# Elastic constant C12 and formation energy of crystals that contain magnesium

Calculated values of the elastic constant C12 and formation energy follow for 12 crystals that contain magnesium. The method is PET-MAD-S 1.6+D3(BJ), and the program is UPET 0.3.1.

| crystal | C12 (GPa) | formation energy (eV/atom) |
|---|---|---|
| Mg3ZnI8 (P-3m1) | 15.08 | −1.3165 |
| MgCl2 (R-3m) | 18.40 | −2.2255 |
| Mg5Te4S (I-4m2) | 21.93 | −1.1676 |
| Mg3Te2Se (I-4m2) | 22.08 | −1.1832 |
| MgTe (rock salt) | 22.91 | −1.0158 |
| MgScS2I (I-4m2) | 39.50 | −1.6650 |
| MgZn6Se7 (R3m) | 41.74 | −0.9392 |
| MgZnHgS3 (P3m1) | 51.90 | −0.9878 |
| MgZn4SeS4 (R3m) | 52.91 | −1.1143 |
| Mg2AgSb (Heusler) | 62.33 | −0.1480 |
| MgGeN2 (P3m1) | 91.29 | −0.5983 |
| Mg2SiSnN4 (I-4) | 101.74 | −0.9723 |

- A higher elastic constant C12 generally goes with a higher formation energy.
- MgScS2I and Mg5Te4S run against this tendency. MgScS2I has the higher elastic constant C12, 39.50 GPa against 21.93 GPa, but its formation energy, −1.6650 eV/atom, is lower than the −1.1676 eV/atom of Mg5Te4S.
- The highest elastic constant C12 belongs to Mg2SiSnN4 (101.74 GPa), the lowest elastic constant C12 to Mg3ZnI8 (15.08 GPa).
- For the 3 crystals that contain tellurium, the elastic constant C12 averages 22.31 GPa, compared with 52.77 GPa for all others.